## Calculated lattice parameter a and lattice parameter b for crystals of space group P2_1 that contain platinum

Using UPET with PET-OMat-S, we computed the lattice parameter a and lattice parameter b of 11 crystals of space group P2_1 that contain platinum. The results are listed in the table.

| crystal | a (Å) | b (Å) |
|---|---|---|
| Pt2Bi3P | 6.57 | 6.5469 |
| FePtSi2 | 4.63 | 4.6928 |
| MnPtSiGe | 4.67 | 4.6713 |
| Al4AgAu2Pt | 6.17 | 6.4414 |
| Al2CoPt | 4.76 | 4.7840 |
| Pt4Si3Ge | 5.73 | 5.9845 |
| Al2NiPt | 4.77 | 4.8000 |
| FePtGe2 | 4.87 | 4.7198 |
| Pt2SiGe | 4.95 | 4.6970 |
| Pt2Sb2PCl | 6.41 | 6.2488 |
| MgAlPt2 | 4.97 | 4.9902 |

Crystals with a larger lattice parameter a tended to have a larger lattice parameter b as well. The trend was broken by Pt2SiGe and Al2CoPt: although the lattice parameter a of Pt2SiGe (4.95 Å) was larger than that of Al2CoPt (4.76 Å), its lattice parameter b (4.6970 Å) was smaller than that of Al2CoPt (4.7840 Å). Of all the crystals in the table, Pt2Bi3P had the largest lattice parameter a (6.57 Å), and FePtSi2 had the smallest lattice parameter a (4.63 Å).